Calculations with PET-OMat-S in UPET gave the volume per atom and Poisson's ratio of 11 crystals with the fluorite structure. The table below shows the results.

```
crystal,volume per atom (Å³),Poisson's ratio
ScH2,9.112,0.28
LaH2,15.050,0.28
HfO2,10.868,0.30
CoSi2,12.812,0.30
ZrO2,11.169,0.31
VH2,6.233,0.31
CeO2,13.588,0.32
NiSi2,13.335,0.37
NiAs2,16.975,0.38
CuSn2,22.865,0.39
RuGe2,17.480,0.42
```

Crystals with a larger volume per atom mostly have a higher Poisson's ratio as well. LaH2 and ZrO2 are an exception. LaH2 has the larger volume per atom (15.050 Å³ against 11.169 Å³). Yet its Poisson's ratio is lower, at 0.28 against 0.31. The comparison of HfO2 with VH2 also runs against the tendency. The volume per atom of HfO2 is 10.868 Å³, and that of VH2 is 6.233 Å³. The Poisson's ratio of HfO2, however, is lower, at 0.30 compared with 0.31. The mean Poisson's ratio is 0.29 for the 3 crystals that contain hydrogen. It is 0.35 for the rest.